## Crystals that contain cobalt: volume per atom, longitudinal speed of sound and Poisson's ratio

Calculations with MACE-MPA-0 in MACE 0.3.16 gave volume per atom, longitudinal speed of sound and Poisson's ratio for 13 crystals that contain cobalt. The results are listed below.

```
crystal      structure  volume per atom (Å³)  longitudinal speed of sound (km/s)  Poisson's ratio
In4CoAu           R-3m                 22.11                                3.47           0.3244
MnCoPd2           Pmmm                 14.27                                5.13           0.3034
FeCo2Pt         P4/mmm                 12.63                                5.20           0.2981
Nb2CoRu         P4/mmm                 15.36                                5.27           0.3981
HfCoNi2Si4          Pm                 13.20                                5.41           0.3262
CoNi2Mo2          I4mm                 12.76                                5.48           0.3659
NbCoRuMo          Pmmm                 14.57                                5.57           0.3718
MnCo2Ni4Pt      I4/mmm                 11.91                                5.67           0.2806
MnCoNi6           Pmm2                 11.17                                5.85           0.3061
Ti2Co3Si3Ge       Amm2                 13.13                                5.88           0.3933
Co3Pt2Si10        C2/m                 14.28                                5.94           0.3743
Co2Ni        CdI2 type                 10.94                                6.21           0.2792
CoNi2TeO6           R3                 10.95                                6.56           0.3233
```

The Poisson's ratio is highest for Nb2CoRu (0.3981) and lowest for Co2Ni (0.2792). Crystals with a larger volume per atom mostly have a higher Poisson's ratio as well. In4CoAu and Ti2Co3Si3Ge break the trend. The volume per atom is larger for In4CoAu (22.11 Å³) than for Ti2Co3Si3Ge (13.13 Å³). The Poisson's ratio is lower for In4CoAu (0.3244) than for Ti2Co3Si3Ge (0.3933).